# Table of mean nearest-neighbour distance and lattice parameter c for crystals with the wurtzite structure

The table lists the mean nearest-neighbour distance and lattice parameter c of 19 crystals with the wurtzite structure. All values were calculated with r2SCAN+rVV10 in VASP 6.6.1.

| crystal | mean nearest-neighbour distance (Å) | c (Å) |
|---|---|---|
| InSb | 2.824 | 7.580 |
| MgTe | 2.787 | 7.426 |
| GeTe | 2.779 | 6.113 |
| YCl | 2.700 | 9.324 |
| HgSe | 2.667 | 7.131 |
| CdSe | 2.648 | 7.061 |
| InAs | 2.633 | 7.060 |
| SiSn | 2.599 | 6.982 |
| AlAs | 2.451 | 6.576 |
| GaAs | 2.443 | 6.570 |
| PtSi | 2.323 | 6.864 |
| InN | 2.158 | 5.714 |
| BAs | 2.064 | 5.571 |
| WN | 1.995 | 6.441 |
| ZnO | 1.969 | 5.207 |
| TaN | 1.965 | 6.097 |
| GaN | 1.945 | 5.180 |
| AlN | 1.885 | 4.970 |
| BeO | 1.642 | 4.368 |

The mean nearest-neighbour distance is largest for InSb and smallest for BeO. The values are 2.824 Å and 1.642 Å. The mean nearest-neighbour distance tends to follow the lattice parameter c. It is mostly larger where the lattice parameter c is larger. Check SiSn and GeTe for yourself. SiSn has the larger lattice parameter c (6.982 Å, against 6.113 Å for GeTe), yet its mean nearest-neighbour distance (2.599 Å) is smaller than that of GeTe (2.779 Å). The lattice parameter c is almost equal for GeTe (6.113 Å) and TaN (6.097 Å). The mean nearest-neighbour distance is not: 2.779 Å for GeTe, 1.965 Å for TaN.